**Data on crystals of space group P6/mmm that contain cobalt: volume per atom and net spin moment per atom**

For 14 crystals of space group P6/mmm that contain cobalt, the volume per atom and net spin moment per atom given here were obtained from PBE calculations carried out with VASP. The column of mean atomic masses is taken from the formulas and does not come from the calculations.

```
crystal      volume per atom (Å³)  mean atomic mass (u)  net moment per atom (μB)
Y2Fe3Co4B3                  11.80                 51.13                      0.58
Sc3Co13B2                   12.09                 51.26                      0.79
HfCo3P2                     12.32                 69.54                      0.15
YVCo3C                      12.36                 54.78                      0.00
LuMn3CoC                    12.62                 68.45                      1.17
LaCo4B                      12.98                 64.24                      0.57
TiCo6Ge6                    13.00                 64.40                      0.00
Y3Fe4Co9B2                  13.05                 57.90                      1.00
InCo6Ge6                    13.64                 69.55                      0.00
YCo5                        13.74                 63.93                      1.17
YGa2Co3                     14.88                 67.53                      0.17
LaGa2Co3                    15.62                 75.86                      0.14
CoAgRu2                     16.95                 92.24                      1.16
CaAl6Ga3Co2                 17.35                 44.08                      0.00
```

LuMn3CoC and CoAgRu2 nearly match in net spin moment per atom, at 1.17 μB and 1.16 μB, but not in volume per atom, where they give 12.62 Å³ and 16.95 Å³. The values give no clear sign that the volume per atom depends on the net spin moment per atom here. Taken separately, the 3 crystals that contain gallium average 0.10 μB in net spin moment per atom, and the rest average 0.60 μB. These results say nothing about whether each of the crystals can be made, and several exist only on paper.